Computed density and minimum optical phonon frequency for a set of crystals that contain lithium

The following table gives calculated values for the density and minimum optical phonon frequency of 12 crystals that contain lithium. The calculations were carried out in ABINIT with LDA.

\begin{tabular}{lrr}
\hline
crystal & density (g/cm³) & min. optical phonon at Γ (cm⁻¹) \\
\hline
LiZnN (half-Heusler) & 5.2 & 358 \\
LiZnP (half-Heusler) & 3.9 & 246 \\
LiAl2Pt (Heusler) & 7.9 & 201 \\
LiZnAs (half-Heusler) & 5.0 & 191 \\
LiAgS (half-Heusler) & 4.9 & 163 \\
Li2AgGe (F-43m) & 5.7 & 150 \\
LiGa2Pt (Heusler) & 10.4 & 141 \\
NaLi2Bi (Heusler) & 5.2 & 132 \\
LiIn2Pt (Heusler) & 10.7 & 118 \\
LiCdBi (half-Heusler) & 7.2 & 117 \\
LiAgO (half-Heusler) & 6.1 & -25 \\
LiBr2F (P4/mmm) & 3.8 & -250 \\
\hline
\end{tabular}

If we compare density and minimum optical phonon frequency, no consistent pattern emerges in this set. It is customary to report imaginary phonon frequencies as negative values, and the table follows that practice. A negative frequency therefore shows that the structure is not stable in this form.